Below are the calculated formation energy and shear modulus of 21 crystals that contain antimony. The calculations used PET-OMAD-S as implemented in UPET 0.3.1. The mean atomic mass is not a result of the calculations, but follows directly from the chemical formula.

| crystal | formation energy (eV/atom) | mean atomic mass (u) | shear modulus (GPa) |
|---|---|---|---|
| B6Sb5As (Cm) | 0.3161 | 62 | 71.55 |
| GaBSb2 (P3m1) | 0.2783 | 81 | 35.35 |
| Hf6W6Bi3Sb (R3) | 0.2263 | 183 | 65.52 |
| Bi4Sb3As (R3m) | 0.0006 | 160 | 21.26 |
| NaAg4Sb2 (R-3m) | -0.0807 | 100 | 13.55 |
| InAlSb2 (P-4m2) | -0.0891 | 96 | 24.06 |
| Mg3Sb2As2P2 (P-42m) | -0.0938 | 59 | 5.57 |
| Ga3In3Sb5P (Cm) | -0.1118 | 99 | 23.08 |
| Al2GaSb3 (P3m1) | -0.1182 | 81 | 27.79 |
| Mg6GaSb (P-6m2) | -0.1184 | 42 | 13.78 |
| Ta6SnSb (F4_132) | -0.1222 | 166 | 77.62 |
| Al3Ga2Sb4As (R3m) | -0.1616 | 78 | 28.01 |
| Ag3AuPd3Sb (Pmmm) | -0.1873 | 120 | 41.49 |
| Al2In2SbAsP2 (Pm) | -0.2399 | 68 | 28.72 |
| Al5In2Sb2As5 (R3m) | -0.2525 | 70 | 24.68 |
| Ga5SbAs2P2 (I-4m2) | -0.2811 | 68 | 36.68 |
| Al3Ga2SbAs4 (R3m) | -0.2978 | 64 | 33.17 |
| Mg6SbAsP2 (C2/m) | -0.4050 | 40 | 30.01 |
| LaAgSb2 (P4/nmm) | -0.7427 | 123 | 28.71 |
| NaSrSb (half-Heusler) | -0.7841 | 77 | 10.30 |
| Sc4SbP3 (Pm-3m) | -1.3095 | 49 | 51.24 |

Of all the entries, Ta6SnSb reaches the highest shear modulus and Mg3Sb2As2P2 the lowest, with 77.62 GPa and 5.57 GPa respectively. No clear connection between mean atomic mass and shear modulus can be seen among these crystals. Averaged over the 3 crystals that contain magnesium, the shear modulus is 16.45 GPa, while the remaining crystals average 35.71 GPa.